**Band gap and volume per atom of crystals that contain lead**

Listed below are the band gap and volume per atom of 8 crystals that contain lead. The values were calculated with VASP at the rSCAN level.

```
crystal	band gap (eV)	volume per atom (Å³)
CaTi2PbO6 (P4/mmm)	2.306	11.762
SrTi2PbO6 (P4/mmm)	2.274	12.013
BaTi2PbO6 (P4/mmm)	2.207	12.408
Si5Ge3PbC3 (P3m1)	0.000	16.020
TaPb2BiO6 (Amm2)	1.867	16.693
SiPbO4 (I-4)	2.162	17.819
Al3Pb (Cu3Au type)	0.000	21.035
Mg4PbAs2P2 (P4/mmm)	0.000	24.545
```

A larger volume per atom is generally accompanied by a smaller band gap, although the trend is not strict. One counterexample is found in SiPbO4, whose volume per atom is larger than that of Si5Ge3PbC3 (17.819 Å³ against 16.020 Å³) while its band gap is larger (2.162 eV against 0.000 eV). The 5 crystals that contain oxygen show a mean band gap of 2.163 eV, compared with 0.000 eV for the remaining ones. The band gap decreases monotonically in the series CaTi2PbO6 2.306 eV, SrTi2PbO6 2.274 eV, BaTi2PbO6 2.207 eV, which differs only in one element taken from successive periods of the same group.